This table holds calculated effective hole mass and volume per atom for 16 crystals of space group Pc. I ran the calculations in VASP at the PBEsol level.

| crystal | hole mass (mₑ) | volume per atom (Å³) |
|---|---|---|
| AlGaAg2Te4 | 0.15 | 29.9 |
| BaHg2Si2S7 | 1.79 | 27.0 |
| GeSeS | 0.51 | 25.2 |
| Al3Ga3Sb2As2P2 | 0.17 | 23.9 |
| Zn2SiGeAs4 | 0.12 | 21.9 |
| ZrHfS4 | 0.35 | 19.2 |
| Ga2Cu2SeS3 | 0.28 | 19.0 |
| HgPdP4 | 0.82 | 18.0 |
| Nb2AsPO8 | 2.71 | 13.0 |
| Na2AlGaO4 | 3.04 | 12.8 |
| Zn2GeSnN4 | 0.30 | 12.4 |
| Mg2SiSnN4 | 1.15 | 12.2 |
| LuTaO4 | 2.45 | 12.0 |
| ZrSnO4 | 2.33 | 11.8 |
| BeAg2SiO4 | 2.72 | 11.1 |
| ScNbO4 | 3.48 | 10.8 |

The volume per atom of AlGaAg2Te4, 29.9 Å³, is the largest in the table, and that of ScNbO4, 10.8 Å³, is the smallest. As a rule, the volume per atom falls as the effective hole mass rises in this table, though not in every case. The tendency does not hold for BaHg2Si2S7 and Ga2Cu2SeS3. The effective hole mass of BaHg2Si2S7 is larger (1.79 mₑ against 0.28 mₑ), but its volume per atom (27.0 Å³) is larger than that of Ga2Cu2SeS3 (19.0 Å³). Na2AlGaO4 and ZrSnO4 also go against the tendency: Na2AlGaO4 has the larger effective hole mass (3.04 mₑ against 2.33 mₑ), yet its volume per atom is larger than that of ZrSnO4 (12.8 Å³ against 11.8 Å³). Separating out the 6 crystals that contain oxygen gives a mean volume per atom of 11.9 Å³ for them and 20.9 Å³ for the rest.